Antimony-doped crystals: distance to the site's neighbours, change in volume per atom and maximum gap near the Fermi level

The table lists 12 antimony-doped crystals together with their distance to the site's neighbours, change in volume per atom and maximum gap near the Fermi level, as calculated with GFN1-xTB in tblite.

| crystal | crystal structure | defect | mean distance to neighbours (Å) | change in volume (%) | max. gap near the Fermi level (eV) |
|---|---|---|---|---|---|
| TiS2 | I4_1/amd | Sb-doped, cell of 24 atoms | 2.527 | -4.1 | 0.25 |
| MoSeS | Pm | Sb-doped, cell of 24 atoms | 2.869 | -3.4 | 0.75 |
| WMo3Se4S4 | R3m | Sb-doped, cell of 24 atoms | 2.838 | -2.4 | 0.90 |
| WMoSe3S | Cm | Sb-doped, cell of 24 atoms | 2.793 | -1.8 | 0.72 |
| Si3Ge | R3m | Sb-doped, +4.5% biaxial strain in the (0001) plane, cell of 28 atoms | 2.684 | -0.2 | 0.23 |
| SiGe | wurtzite | Sb-doped, cell of 36 atoms | 2.639 | 0.4 | 0.48 |
| TiSi4C5 | R3m | Sb-doped, cell of 40 atoms | 2.113 | 0.9 | 0.90 |
| BP | wurtzite | Sb-doped, cell of 72 atoms | 2.174 | 0.9 | 2.51 |
| Si7Ge8Sn | Cm | Sb-doped, cell of 32 atoms | 2.664 | 1.0 | 0.27 |
| SiGe2C3 | Cm | Sb-doped, cell of 36 atoms | 2.326 | 1.0 | 0.56 |
| Si5SnC6 | R3 | Sb-doped, cell of 48 atoms | 2.275 | 1.0 | 2.05 |
| C | diamond | Sb-doped, cell of 54 atoms | 1.887 | 5.9 | 5.68 |

Where the distance to the site's neighbours is larger, the change in volume per atom is usually smaller. Compare Sb-doped WMoSe3S with Sb-doped TiS2. The distance to the site's neighbours is larger for Sb-doped WMoSe3S (2.793 Å against 2.527 Å), but the change in volume per atom of Sb-doped WMoSe3S is larger (-1.8 % against -4.1 %). The same happens with Sb-doped Si7Ge8Sn and Sb-doped TiSi4C5. At 2.664 Å, Sb-doped Si7Ge8Sn has the larger distance to the site's neighbours (2.113 Å for Sb-doped TiSi4C5), and still its change in volume per atom of 1.0 % is larger than the 0.9 % found for Sb-doped TiSi4C5. The mean change in volume per atom is -2.9 % among the 4 crystals that contain sulfur and 1.4 % among those that don't. The change in volume per atom ranges from -4.1 % for Sb-doped TiS2 up to 5.9 % for Sb-doped C.